Table of volume per atom, effective hole mass, effective electron mass and formation energy for crystals of space group Cmmm that contain oxygen

The volume per atom, effective hole mass, effective electron mass and formation energy of 9 crystals of space group Cmmm that contain oxygen are given in the table. All of them were obtained from calculations with SCAN in VASP.

\begin{tabular}{lrrrr}
\hline
crystal & volume per atom (Å³) & hole mass (mₑ) & electron mass (mₑ) & formation energy (eV/atom) \\
\hline
TiSiO4 & 9.1 & 1.74 & 0.914 & -3.112 \\
LaNbO4 & 14.7 & 1.31 & 0.815 & -3.239 \\
Si2SnPbO8 & 10.3 & 1.47 & 0.241 & -2.023 \\
Si2GeSnO8 & 9.2 & 1.34 & 0.321 & -2.328 \\
ZrGe2SnO8 & 10.9 & 1.56 & 0.321 & -2.276 \\
ZrGeO4 & 11.1 & 1.69 & 0.390 & -2.732 \\
HfGe2SnO8 & 10.8 & 1.53 & 0.298 & -2.315 \\
HfSiO4 & 10.0 & 1.67 & 0.561 & -3.246 \\
HfSi2SnO8 & 9.9 & 1.52 & 0.409 & -2.769 \\
\hline
\end{tabular}

The volume per atom ranges from 9.1 Å³ for TiSiO4 up to 14.7 Å³ for LaNbO4. Knowing the effective hole mass of a crystal here tells you little about its volume per atom. If you separate out the 5 crystals that contain silicon, their mean volume per atom is 9.7 Å³, compared with 11.9 Å³ for the rest.